The lattice parameter a and density of crystals of space group Imma that contain nitrogen, calculated

Calculated values of lattice parameter a and density follow for 6 crystals of space group Imma that contain nitrogen. Method: PBE. Program: SIESTA. The column of mean atomic mass needs no calculation, only the formula.

\begin{tabular}{lrrr}
\hline
crystal & mean atomic mass (u) & a (Å) & density (g/cm³) \\
\hline
Hf2SnN4 & 76.0 & 6.4196 & 9.198 \\
Zr2HfTiN4 & 58.1 & 6.3923 & 8.345 \\
Ge2SnN4 & 45.7 & 6.1280 & 6.466 \\
Zr2SnN4 & 51.0 & 6.4404 & 6.058 \\
ZrTi3N4 & 36.4 & 4.3684 & 5.811 \\
Sc2AlInN4 & 36.0 & 6.3907 & 5.268 \\
\hline
\end{tabular}

Of the crystals listed, Zr2SnN4 has the largest lattice parameter a (6.4404 Å). The smallest belongs to ZrTi3N4 (4.3684 Å). Crystals with a larger lattice parameter a mostly have a higher mean atomic mass as well. Not every pair follows the tendency. Zr2SnN4 has a larger lattice parameter a than Hf2SnN4 (6.4404 Å and 6.4196 Å), but its mean atomic mass is lower (51.0 u and 76.0 u). For Hf2SnN4 and Zr2HfTiN4 the lattice parameter a is nearly equal, 6.4196 Å against 6.3923 Å, whilst the mean atomic mass is 76.0 u against 58.1 u.